This report covers 20 molybdenum-doped crystals. For each of them I calculated the distance to the site's neighbours and substitution energy with HSE06 in the unnamed plane-wave code, and the table gives the values.

```
crystal    crystal structure                      defect  mean distance to neighbours (Å)  substitution energy (eV)
CoSi2               fluorite  Mo-doped, cell of 24 atoms                             2.51                       1.5
CrRh3             Cu3Au type  Mo-doped, cell of 32 atoms                             2.67                      -0.5
Ta2Si                 I4/mcm  Mo-doped, cell of 24 atoms                             3.00                       0.6
Ti2N                I4_1/amd  Mo-doped, cell of 30 atoms                             2.10                       1.6
TaCr2            cubic Laves  Mo-doped, cell of 24 atoms                             2.51                      -0.7
TaN                  WC type  Mo-doped, cell of 36 atoms                             2.21                       1.9
HfB2                  P6/mmm  Mo-doped, cell of 24 atoms                             2.48                       2.4
Nb3S4                 P6_3/m  Mo-doped, cell of 28 atoms                             2.56                       0.9
Cr23C6                 Fm-3m  Mo-doped, cell of 29 atoms                             2.15                      -0.2
Ti3In3Ir2              P-62m  Mo-doped, cell of 24 atoms                             2.88                       2.0
NiSi2               fluorite  Mo-doped, cell of 48 atoms                             2.43                       1.0
Nb2Ni                 I4/mcm  Mo-doped, cell of 24 atoms                             2.96                       0.4
VB2                   P6/mmm  Mo-doped, cell of 24 atoms                             2.32                       1.6
V3Sn                   Pm-3n  Mo-doped, cell of 32 atoms                             2.87                       0.0
NbIr                  P4/mmm  Mo-doped, cell of 32 atoms                             2.75                       0.1
V3Pt                   Pm-3n  Mo-doped, cell of 32 atoms                             2.79                       0.7
RuO2                P4_2/mnm  Mo-doped, cell of 24 atoms                             1.91                      -2.6
ZnS                 wurtzite  Mo-doped, cell of 36 atoms                             2.38                       3.6
ScB2                  P6/mmm  Mo-doped, cell of 54 atoms                             2.48                       0.1
W2C                    P-31m  Mo-doped, cell of 27 atoms                             2.10                      -0.2
```

- Mo-doped Ta2Si comes out with the largest distance to the site's neighbours in the table, 3.00 Å, while the smallest distance to the site's neighbours, 1.91 Å, belongs to Mo-doped RuO2.
- I see no clear relation between substitution energy and distance to the site's neighbours in this table.
- Averaged over the 3 crystals that contain niobium, the distance to the site's neighbours is 2.76 Å. For the rest it is 2.46 Å.

The defects are neutral, and their energies are for atoms exchanged with the pure elements.